For 11 crystals that contain gallium, the following table gives the minimum optical phonon frequency and elastic constant C11 as calculated with PBE in the unnamed plane-wave code.

| crystal | structure | min. optical phonon at Γ (cm⁻¹) | C11 (GPa) |
|---|---|---|---|
| GaFe3C | Pm-3m | 152 | 429.4 |
| YGaIn2O6 | R3 | 131 | 259.1 |
| GaInO3 | P6_3/mmc | 81 | 258.4 |
| ScGaIn2O6 | P-6m2 | 75 | 247.9 |
| Mn3GaP | Pm-3m | -114 | 136.7 |
| MgGa2P2 | R-3m | 85 | 132.6 |
| Al2Ga3As4P | R3m | 48 | 129.3 |
| AlGa4As5 | I-4m2 | 58 | 123.2 |
| GaIn4As5 | I-4m2 | 42 | 91.1 |
| Al3GaIn2Sb6 | P3m1 | 25 | 77.8 |
| GaIn2Sb2N | P3m1 | 33 | 70.2 |

The elastic constant C11 and the minimum optical phonon frequency largely go together: a higher elastic constant C11 usually comes with a higher minimum optical phonon frequency. An exception is Mn3GaP: its elastic constant C11 of 136.7 GPa is higher than that of AlGa4As5 (123.2 GPa), while its minimum optical phonon frequency of -114 cm⁻¹ is lower than that of AlGa4As5 (58 cm⁻¹). The minimum optical phonon frequency ranges from -114 cm⁻¹ for Mn3GaP to 152 cm⁻¹ for GaFe3C. A negative value in this table stands for an imaginary frequency, and it indicates that the structure does not remain stable in this form.